Below are calculated values of the mean nearest-neighbour distance and density of states near the Fermi level for 7 crystals that contain ruthenium, obtained with r2SCAN in the unnamed code. The column of mean atomic masses is derived from the formulas, not from the calculations.

```
crystal                    mean nearest-neighbour distance (Å)  DOS within 0.2 eV of the Fermi level (states/eV per atom)  mean atomic mass (u)
Ba2HfRuO6 (P4/mmm)                                        2.20                                                        0.2                  65.0
SrRuO3 (cubic perovskite)                                 2.13                                                        0.2                  47.3
Al6CuRuMo (I4mm)                                          2.52                                                        0.4                  46.9
FeRu2Sn (Heusler)                                         2.68                                                        0.5                  94.2
AlCu2Ru (Heusler)                                         2.54                                                        0.6                  63.8
AlCuRu2 (Heusler)                                         2.56                                                        1.2                  73.2
NbRu3 (P6_3/mmc)                                          2.70                                                        1.3                  99.0
```

The mean nearest-neighbour distance tends to follow the density of states near the Fermi level, being larger for most crystals whose density of states near the Fermi level is higher. A counterexample is AlCu2Ru, whose density of states near the Fermi level (0.6 states/eV per atom) is higher than that of FeRu2Sn (0.5 states/eV per atom) but whose mean nearest-neighbour distance (2.54 Å) is smaller than the value for FeRu2Sn (2.68 Å). NbRu3 stands out with the largest mean nearest-neighbour distance, 2.70 Å, whereas the smallest value, 2.13 Å, is found for SrRuO3.